Using GPAW, the longitudinal speed of sound and mean nearest-neighbour distance of 8 crystals of three elements were calculated with PBEsol. The results are set out in the table below. The mean atomic mass is not a result of the calculations. It follows directly from the chemical formula.

| crystal | longitudinal speed of sound (km/s) | mean nearest-neighbour distance (Å) | mean atomic mass (u) |
|---|---|---|---|
| MgZnO2 (P-4m2) | 6.637 | 1.973 | 30.42 |
| FeTeS (Pmn2_1) | 6.037 | 2.332 | 71.83 |
| Na5LiS3 (Imm2) | 5.336 | 2.694 | 24.23 |
| Zn4TeSe3 (Amm2) | 4.219 | 2.460 | 78.25 |
| NaLi2Sb (P6_3mc) | 4.138 | 2.854 | 39.66 |
| TaNbBi2 (Imm2) | 3.860 | 2.849 | 172.95 |
| ZnHgSe2 (P3m1) | 3.426 | 2.500 | 105.98 |
| CsInSe2 (I4/mcm) | 2.637 | 2.853 | 101.42 |

As a rule, though not always, the crystals whose mean atomic mass is higher are those whose longitudinal speed of sound is lower. The tendency has exceptions. One is TaNbBi2, which has a higher mean atomic mass than CsInSe2 (172.95 u against 101.42 u) but a longitudinal speed of sound of 3.860 km/s, higher than the 2.637 km/s of CsInSe2. If we separate the 3 crystals that contain selenium from the rest, we find a mean longitudinal speed of sound of 3.427 km/s for them and of 5.202 km/s for the others. Looking down the column for longitudinal speed of sound, we find the highest value for MgZnO2 (6.637 km/s) and the lowest for CsInSe2 (2.637 km/s).